The table lists the volume per atom and maximum atomic spin moment of 8 crystals of space group P-3m1 that contain selenium. All values were calculated with PBEsol in the unnamed plane-wave code.

```
crystal,volume per atom (Å³),max. spin moment of an atom (μB)
Pr2SeO2,18.4,1.82
CrNiSe2,15.5,2.59
Ba2TiMnSe6,24.2,2.69
CrFeSe2,16.1,2.75
Nd2SeO2,18.4,2.87
MnCrSe2,16.8,3.64
MnPt2Se3,19.1,4.09
Gd2SeO2,17.5,6.78
```

In this table, no clear relation is seen between maximum atomic spin moment and volume per atom.